Each of the 10 crystals of space group Cm that contain phosphorus in this table comes with its minimum optical phonon frequency, estimated Vickers hardness, bulk modulus and longitudinal speed of sound, as calculated with PET-OMAD-S in UPET 0.3.1.

| crystal | min. optical phonon at Γ (cm⁻¹) | estimated Vickers hardness (GPa) | bulk modulus (GPa) | longitudinal speed of sound (km/s) |
|---|---|---|---|---|
| InB7As3P5 | 67 | 13.86 | 128.9 | 7.642 |
| Al2In4PN5 | 67 | 8.17 | 128.4 | 5.953 |
| GaIn4BP6 | 49 | 5.60 | 74.1 | 5.178 |
| In4BP5 | 54 | 5.32 | 73.5 | 5.053 |
| Ga4SbAsP2 | 53 | 5.73 | 65.7 | 4.861 |
| Al2In3SbP4 | 55 | 4.71 | 64.1 | 4.960 |
| In5As2P3 | 48 | 4.34 | 60.3 | 4.389 |
| Al2In4Sb2AsP3 | 33 | 3.91 | 58.4 | 4.398 |
| AlIn4As4P | 46 | 4.08 | 58.2 | 4.284 |
| In3SbAsP | 45 | 3.64 | 52.2 | 3.942 |

The estimated Vickers hardness generally follows the bulk modulus. Crystals with a higher bulk modulus mostly show a higher estimated Vickers hardness, even if not all of them do. The trend does not hold for GaIn4BP6 and Ga4SbAsP2. With 74.1 GPa against 65.7 GPa, GaIn4BP6 is the one whose bulk modulus is higher, but its estimated Vickers hardness is lower (5.60 GPa against 5.73 GPa).